# A look at density of states near the Fermi level, surface energy and mean nearest-neighbour distance in films with (110) faces

For 12 films with (110) faces, we calculated the density of states near the Fermi level, surface energy and mean nearest-neighbour distance with r2SCAN, using the unnamed plane-wave code, and gathered the results in the table.

| crystal | crystal structure | film | DOS within 0.2 eV of the Fermi level (states/eV per atom) | surface energy (J/m²) | mean nearest-neighbour distance (Å) |
|---|---|---|---|---|---|
| In(110) | bcc | 15.8 Å | 0.50 | 0.36 | 3.218 |
| ThSi2(110) | I4_1/amd | 5.8 Å | 0.54 | 0.99 | 2.603 |
| Ti4Al5Ag(110) | P4/mmm | 8.0 Å | 0.82 | 1.69 | 2.763 |
| ZrSi2(110) | Fddd | 4.4 Å | 0.36 | 1.73 | 2.489 |
| Cu(110) | fcc | 11.3 Å | 0.27 | 1.82 | 2.474 |
| V2In(110) | I4/mmm | 8.9 Å | 0.96 | 1.96 | 2.487 |
| Ti(110) | fcc | 4.3 Å | 0.94 | 2.00 | 2.735 |
| Ta2Ni3(110) | P4/nmm | 4.4 Å | 0.66 | 2.32 | 2.410 |
| TiTa3(110) | Fm-3m | 9.3 Å | 1.48 | 2.35 | 2.734 |
| Ti2N(110) | rutile | 3.5 Å | 0.84 | 2.57 | 2.011 |
| Nb8In(110) | I4/mmm | 6.9 Å | 1.38 | 2.61 | 2.787 |
| Ru(110) | fcc | 16.0 Å | 1.10 | 2.91 | 2.609 |

- Of all the crystals here, TiTa3(110) has the highest density of states near the Fermi level (1.48 states/eV per atom) and Cu(110) the lowest (0.27 states/eV per atom).
- Look down the table and a trend appears: crystals whose surface energy is higher usually have a density of states near the Fermi level that is higher.
- Not every crystal fits. Cu(110) has a surface energy of 1.82 J/m² and ThSi2(110) one of 0.99 J/m², so the surface energy of Cu(110) is higher. Yet the density of states near the Fermi level of Cu(110) is lower: 0.27 states/eV per atom against 0.54 states/eV per atom.
- With 2.57 J/m² and 2.61 J/m², Ti2N(110) and Nb8In(110) are almost twins in surface energy. Their density of states near the Fermi level is another matter: 0.84 states/eV per atom for Ti2N(110), 1.38 states/eV per atom for Nb8In(110).